## Crystals of space group I-42d: volume per atom and density

Using PET-MAD-S 1.6 in UPET 0.3.1, we obtained the volume per atom and density of 13 crystals of space group I-42d. The table shows them. The mean atomic mass comes from the chemical formula, not from the calculations.

| crystal | mean atomic mass (u) | volume per atom (Å³) | density (g/cm³) |
|---|---|---|---|
| ZnBeO2 | 26.6 | 9.0 | 4.91 |
| Sn3Pb | 140.8 | 29.1 | 8.04 |
| AlAgSe2 | 73.2 | 24.6 | 4.94 |
| AlInP2 | 50.9 | 22.9 | 3.69 |
| SiSe2 | 62.0 | 26.1 | 3.94 |
| ZnSnAs2 | 83.5 | 25.3 | 5.48 |
| ZnGeP2 | 50.0 | 20.0 | 4.15 |
| LiBO2 | 12.4 | 7.1 | 2.90 |
| TiAlN2 | 25.7 | 11.4 | 3.76 |
| GaAlAs2 | 61.6 | 22.9 | 4.47 |
| Mg2TeS | 52.1 | 27.6 | 3.13 |
| BeSnAs2 | 69.4 | 22.3 | 5.18 |
| ZnGeAs2 | 72.0 | 22.6 | 5.29 |

- In most cases, a higher mean atomic mass goes with a higher density.
- Compare SiSe2 with ZnBeO2. The mean atomic mass of SiSe2 is higher, at 62.0 u against 26.6 u. But its density is lower, at 3.94 g/cm³ against 4.91 g/cm³.
- Although the atoms of SiSe2 are heavier on average, SiSe2 has the lower density. Its atoms occupy more space, 26.1 Å³ against 9.0 Å³ for ZnBeO2. This fully explains the difference.
- The density ranges from 2.90 g/cm³ for LiBO2 to 8.04 g/cm³ for Sn3Pb.